On the shear modulus, formation energy and Poisson's ratio of crystals that contain silicon

What follows is a table of 6 crystals that contain silicon together with their shear modulus, formation energy and Poisson's ratio. The values are not measured but calculated, using WC as implemented in GPAW.

```
crystal,structure,shear modulus (GPa),formation energy (eV/atom),Poisson's ratio
ZrSiO4,F-43m,20.01,-3.015,0.41
TiSiO4,F-43m,25.51,-2.881,0.40
Mg2Si,antifluorite,46.23,-0.171,0.18
SiGe,zinc blende,56.32,0.026,0.22
Si2GeSn,P-4m2,45.22,0.113,0.24
SiSn,zinc blende,38.26,0.138,0.24
```

The Poisson's ratios range from 0.18 for Mg2Si up to 0.41 for ZrSiO4. Comparing the Poisson's ratio with the shear modulus, one finds that a higher Poisson's ratio goes with a lower shear modulus in most of the table. The tendency does not hold everywhere. Compared with Mg2Si, SiGe has the higher Poisson's ratio (0.22 against 0.18) but a shear modulus that is higher, 56.32 GPa against 46.23 GPa.